In this section I turn to 13 films with (001) faces. Their mean nearest-neighbour distance and surface energy, as listed below, come from calculations with SevenNet-l3i5 that I carried out in SevenNet.

| crystal | crystal structure | film | mean nearest-neighbour distance (Å) | surface energy (J/m²) |
|---|---|---|---|---|
| Co2SiGe(001) | P2_1 | 4.6 Å | 2.31 | 1.651 |
| NbC(001) | rock salt | 9.0 Å | 2.17 | 1.548 |
| FeCoNi(001) | P2/m | 12.3 Å | 2.46 | 1.244 |
| IrSi(001) | P2_13 | 4.7 Å | 2.41 | 0.914 |
| CdAg2(001) | Immm | 4.5 Å | 2.95 | 0.912 |
| CoNiSiGe(001) | P2_1 | 13.6 Å | 2.34 | 0.774 |
| LaSi(001) | Pnma | 5.9 Å | 2.70 | 0.753 |
| MgF2(001) | Pa-3 | 4.9 Å | 1.94 | 0.668 |
| SrSi(001) | Cmcm | 12.2 Å | 2.83 | 0.586 |
| TiO2(001) | C2/m | 6.3 Å | 1.87 | 0.413 |
| Sn(001) | I4_1/amd | 11.3 Å | 3.05 | 0.245 |
| PbSe(001) | rock salt | 6.2 Å | 2.83 | 0.110 |
| S(001) | Cmmm | 15.5 Å | 2.22 | -0.844 |

Between surface energy and mean nearest-neighbour distance the table shows no evident connection. Although the surface energy of IrSi(001) (0.914 J/m²) is close to that of CdAg2(001) (0.912 J/m²), their mean nearest-neighbour distances differ markedly, at 2.41 Å and 2.95 Å. Of the crystals in the table, Co2SiGe(001) has the highest surface energy, 1.651 J/m², and S(001) the lowest, -0.844 J/m². If I take only the 3 crystals that contain cobalt, the mean surface energy comes to 1.223 J/m². The remaining crystals give a mean of 0.530 J/m².